The table lists the volume per atom, density and lattice parameter c of 9 crystals of space group R3 that contain oxygen, as calculated with PET-MAD-S 1.6 in UPET.

```
crystal     volume per atom (Å³)  density (g/cm³)  c (Å)
LiPb2BiO6                 13.965             8.64  14.53
Cd2WGeO6                  12.783             7.50  14.51
TiCd2SnO6                 12.408             6.52  14.91
GaIn3O6                   11.877             7.13  14.23
NaLiNb2O6                 11.398             4.54  13.88
NaLiTaNbO6                11.332             5.86  13.82
LuGa2InO6                 11.317             7.71  14.26
MgCdGeSnO6                10.908             6.46  13.77
Mg2TiSnO6                 10.764             4.80  13.98
```

The density ranges from 4.54 g/cm³ for NaLiNb2O6 to 8.64 g/cm³ for LiPb2BiO6. A higher density is in general accompanied by a larger lattice parameter c. One departure is seen for LuGa2InO6, whose density of 7.71 g/cm³ is higher than the 6.52 g/cm³ of TiCd2SnO6, while its lattice parameter c of 14.26 Å is smaller than the 14.91 Å of TiCd2SnO6.